This screening covered 18 crystals of space group R-3m. Their density and mean nearest-neighbour distance were computed with PET-MAD-S 1.6 in UPET 0.3.1 and are collected in the table. The mean atomic mass is not a calculated result. It follows directly from the chemical formula.

```
crystal,density (g/cm³),mean nearest-neighbour distance (Å),mean atomic mass (u)
Li4BrN,2.45,2.106,20
K4TaInCl12,2.80,2.603,49
NaInS2,3.98,2.708,50
NbInS4,4.56,2.581,56
PtSn3S8,4.86,2.480,67
Y4Ti3SnO14,5.30,2.030,38
ScInN2,6.55,2.269,47
SrHgTe2,6.80,3.169,136
AlRuN2,7.19,2.048,39
Zr2HfAl2N5,7.60,2.138,48
AlIn3N4,7.72,2.233,53
AgBiSe2,7.91,2.899,119
GaIn3N4,8.28,2.258,59
HfSnO4,9.24,2.178,60
Hg2TeS,9.41,2.873,140
Lu4Zn2CuIr,11.58,2.907,136
TaWC2,15.08,2.201,97
PdIr,17.09,2.702,149
```

Y4Ti3SnO14 and SrHgTe2 mark the lower and upper limits of the mean nearest-neighbour distance, with 2.030 Å and 3.169 Å respectively. Sorting the table by mean nearest-neighbour distance shows the mean atomic mass mostly increasing along with it. K4TaInCl12 goes against the trend when set beside TaWC2. Its mean nearest-neighbour distance is larger, 2.603 Å against 2.201 Å, while its mean atomic mass is lower, 49 u against 97 u. Although the mean nearest-neighbour distance of NaInS2 (2.708 Å) is close to that of PdIr (2.702 Å), their mean atomic mass differs clearly, at 50 u and 149 u.